This table holds calculated mean nearest-neighbour distance and density of 14 crystals that contain zirconium. Method: HSE06, program: the unnamed code. Unlike the other columns, mean atomic mass needs no calculation beyond the formula.

```
crystal         structure  mean nearest-neighbour distance (Å)  density (g/cm³)  mean atomic mass (u)
ZrTiO2               P321                                 2.09            6.186                    43
ZrWO4                  Pc                                 2.04            8.550                    57
ZrMnIrSi            F-43m                                 2.65           10.671                    92
ZrO2               P2_1/c                                 2.08            5.826                    41
PbZrO3                R3m                                 2.10            7.848                    69
Zr3SnO8                Cm                                 2.00            4.950                    43
Zr3Mn3Ir3Si2Ge       Imm2                                 2.64           10.969                    95
Ba2ZrTaO6           Fm-3m                                 2.21            7.538                    64
BaSrZrPdO6          F-43m                                 2.16            6.521                    52
ZrO                 P-62m                                 2.17            7.015                    54
PbZrO3               Imma                                 2.20            8.181                    69
Ca3Zr2HfN6           C2/m                                 2.30            5.963                    47
MgZrO3               Imma                                 2.03            4.619                    33
Zr3NbN4             Pm-3m                                 2.26            7.616                    53
```

The highest density belongs to Zr3Mn3Ir3Si2Ge (10.969 g/cm³), the lowest to MgZrO3 (4.619 g/cm³). A higher mean atomic mass is mostly found in crystals whose density is higher. An exception: ZrWO4 has a higher density than PbZrO3 (R3m) (8.550 g/cm³ against 7.848 g/cm³), while its mean atomic mass is lower (57 u against 69 u). PbZrO3 (R3m) is less dense than ZrWO4 because its atoms take up more room (14.66 Å³ against 10.98 Å³ per atom). This more than offsets their greater mass. Among the 10 crystals that contain oxygen, the mean density is 6.723 g/cm³. Among the others it is 8.805 g/cm³.